Single layers that contain gallium: band gap and mean nearest-neighbour distance

The table lists the band gap and mean nearest-neighbour distance of 10 single layers that contain gallium. All values were calculated with PBEsol in Quantum ESPRESSO 7.5.

| crystal | band gap (eV) | mean nearest-neighbour distance (Å) |
|---|---|---|
| GaIn3S4 | 1.88 | 2.4399 |
| GaIn2Te3 | 1.56 | 2.6907 |
| GaTlTeSe | 1.27 | 2.6547 |
| GaP | 0.00 | 2.4534 |
| Ga2SeS | 2.31 | 2.3947 |
| GaAuTeSe | 0.00 | 2.5198 |
| NaGaSeS | 0.00 | 2.5687 |
| Ga | 0.00 | 2.6187 |
| GaIn3Se4 | 1.62 | 2.5669 |
| GaAgSeS | 0.00 | 2.4153 |

The mean nearest-neighbour distance of NaGaSeS is 2.5687 Å, and that of GaIn3Se4 is 2.5669 Å. These are close. The band gap is not: 0.00 eV for NaGaSeS, 1.62 eV for GaIn3Se4. There is no clear tendency linking the mean nearest-neighbour distance to the band gap here. Split the table into two groups. The 3 crystals that contain indium average 1.69 eV in band gap. The rest average 0.51 eV.